This table holds the maximum shift of a host atom, density of states near the Fermi level and defect formation energy of 15 hydrogen interstitials, calculated with PBE in the unnamed plane-wave code.

\begin{tabular}{lrrrrr}
\hline
crystal & crystal structure & defect & max. shift of a host atom (Å) & DOS within 0.4 eV of the Fermi level (states/eV per atom) & defect formation energy (eV) \\
\hline
Nb2CN & P3m1 & H interstitial, cell of 37 atoms & 0.1 & 0.58 & -0.45 \\
AlIn2SbP2 & I4mm & H interstitial, cell of 31 atoms & 1.9 & 0.25 & -0.19 \\
Ga2AsN & R3m & H interstitial, cell of 29 atoms & 0.7 & 0.17 & -0.08 \\
GeC & Imm2 & H interstitial, cell of 31 atoms & 0.2 & 0.25 & 0.02 \\
HfTi7Si8 & Pm & H interstitial, cell of 33 atoms & 0.1 & 0.40 & 0.21 \\
TiTaAl4 & Amm2 & H interstitial, cell of 37 atoms & 0.1 & 0.45 & 0.43 \\
GaInSbP & R3m & H interstitial, cell of 29 atoms & 0.8 & 0.20 & 0.59 \\
Al & P6\_3/mmc & H interstitial, cell of 49 atoms & 0.2 & 0.39 & 0.66 \\
WMo & Cmmm & H interstitial, cell of 33 atoms & 0.1 & 0.58 & 0.71 \\
TiNbSiGe & Cm & H interstitial, cell of 33 atoms & 0.2 & 0.49 & 0.77 \\
Os & hcp & H interstitial, cell of 37 atoms & 0.0 & 0.58 & 0.85 \\
W2B & I4/mcm & H interstitial, −2\% biaxial strain in the (001) plane, cell of 25 atoms & 0.0 & 0.52 & 0.88 \\
Mo3B2 & P4/mbm & H interstitial, cell of 31 atoms & 0.1 & 0.53 & 0.94 \\
Co2NiSi6 & I4/mmm & H interstitial, cell of 37 atoms & 0.1 & 0.21 & 0.96 \\
ZrHfN2 & C2/m & H interstitial, cell of 33 atoms & 0.1 & 0.31 & 1.36 \\
\hline
\end{tabular}

On the whole, the maximum shift of a host atom is smaller where the density of states near the Fermi level is higher. An exception is the H interstitial in TiNbSiGe: its density of states near the Fermi level is higher than that of the H interstitial in Co2NiSi6 (0.49 states/eV per atom against 0.21 states/eV per atom), yet its maximum shift of a host atom is larger (0.2 Å against 0.1 Å). For these energies the defects are neutral, and atoms are added or removed by exchange with the pure elements.